Formation energy and effective electron mass, computed for crystals that contain aluminium

The following table gives formation energy and effective electron mass for 13 crystals that contain aluminium, as calculated by VASP at the r2SCAN+D3(BJ) level.

| crystal | structure | formation energy (eV/atom) | electron mass (mₑ) |
|---|---|---|---|
| MgAl2O4 | spinel | -3.3620 | 0.4 |
| AlGa2InO6 | Cm | -2.2623 | 0.3 |
| AlBN2 | Pmm2 | -1.0061 | 0.5 |
| Al4TeSeS2 | P3m1 | -0.7746 | 0.7 |
| Al8Te2Se3S3 | Cm | -0.7632 | 0.5 |
| AlIn7Se8 | Cm | -0.6795 | 0.1 |
| Al2AsP | R3m | -0.6572 | 0.3 |
| Al8Te4Se3S | P3m1 | -0.5994 | 0.6 |
| Al2TeSe | P6_3mc | -0.5851 | 0.4 |
| Al3Tl3TeSe5 | Cm | -0.5453 | 0.2 |
| AlPSe4 | I222 | -0.4562 | 0.7 |
| Al3Ga3Sb2As3P | P31m | -0.4117 | 0.3 |
| Al4Sb3As | P-43m | -0.2853 | 0.2 |

There is no evident relation between formation energy and effective electron mass among these crystals.